**Maximum atomic spin moment and maximum gap near the Fermi level of point defects in crystals that contain aluminium**

15 point defects in crystals that contain aluminium were calculated with r2SCAN+rVV10 in VASP. The table gives their maximum atomic spin moment and maximum gap near the Fermi level. Structures were relaxed beforehand with r2SCAN.

| crystal | crystal structure | defect | max. spin moment of an atom (μB) | max. gap near the Fermi level (eV) |
|---|---|---|---|---|
| AlGaTe2 | – | 20% Pb, sheet | 0.15 | 0.6 |
| AlGaB2N4 | Amm2 | N vacancy (next to 2 B), cell of 31 atoms | 0.17 | 2.0 |
| AlN | wurtzite | Ge-doped, cell of 48 atoms | 0.31 | 2.6 |
| LaAlO3 | R-3c | 25% Pb | 0.28 | 2.0 |
| Al3InN4 | Pm | 6.25% C | 0.31 | 1.2 |
| ScAlN2 | R-3m | Hg-doped, cell of 32 atoms | 0.14 | 0.4 |
| Al2CO | P-6m2 | Al vacancy (next to 3 C and 2 O), cell of 31 atoms | 0.15 | 1.0 |
| MgAl2O4 | spinel | Ge-doped, cell of 56 atoms | 0.35 | 3.9 |
| Al5Ga3As8 | Cm | As vacancy (site 6 of 6), cell of 31 atoms | 0.08 | 0.4 |
| Al2CuAsSe2 | I-4m2 | Bi-doped, cell of 30 atoms | 0.22 | 0.5 |
| KAlSiO4 | P6_3 | Sb-doped, cell of 42 atoms | 0.18 | 2.2 |
| AlPS4 | I-4 | 20% Ge | 0.09 | 2.7 |
| Al2O3 | R3m | Zn-doped, cell of 35 atoms | 0.11 | 4.7 |
| ScAlO3 | R32 | Al vacancy, cell of 39 atoms | 0.59 | 4.3 |
| Al2SiO5 | P-1 | Mg-doped, cell of 32 atoms | 0.12 | 6.4 |

In this set, maximum gap near the Fermi level shows no clear dependence on maximum atomic spin moment. 7 entries contain oxygen. Their maximum gap near the Fermi level averages 3.5 eV, compared with 1.3 eV for the others.